Results for films that contain fluorine: band gap, electron affinity and ionisation energy

Calculations with HSEsol in VASP were carried out for 8 films that contain fluorine, and the resulting band gap, electron affinity and ionisation energy are collected below. Structures relaxed previously with PBEsol were used for these calculations.

\begin{tabular}{lrrrrr}
\hline
crystal & crystal structure & film & band gap (eV) & electron affinity (eV) & ionisation energy (eV) \\
\hline
Sr2Zn2AsPF2(100) & – & 8 Å, P at the surface & 1.811 & 2.209 & 4.0 \\
MgZnNF(11-20) & P-6m2 & 5.3 Å & 2.433 & 2.895 & 5.3 \\
Ca2SF2(11-20) & – & 10 Å, Ca at the surface & 4.001 & 1.242 & 5.2 \\
PbF2(001) & P2\_12\_12\_1 & 8.0 Å & 5.715 & 1.716 & 7.4 \\
Ca2BrF3(010) & – & 7 Å, Br at the surface & 6.471 & 1.963 & 8.4 \\
Ca2ClF3(010) & – & 7 Å, Cl at the surface & 7.471 & 1.625 & 9.1 \\
SrF2(111) & fluorite & 16.6 Å & 8.340 & 1.067 & 9.4 \\
CaF2(010) & Pnma & 7.1 Å & 8.462 & 1.067 & 9.5 \\
\hline
\end{tabular}

A general tendency is seen: as the ionisation energy becomes higher, the band gap mostly becomes larger too. The tendency does not hold for MgZnNF(11-20) compared with Ca2SF2(11-20). With ionisation energy values of 5.3 eV and 5.2 eV, their band gaps are 2.433 eV and 4.001 eV, so the band gap of MgZnNF(11-20) is smaller.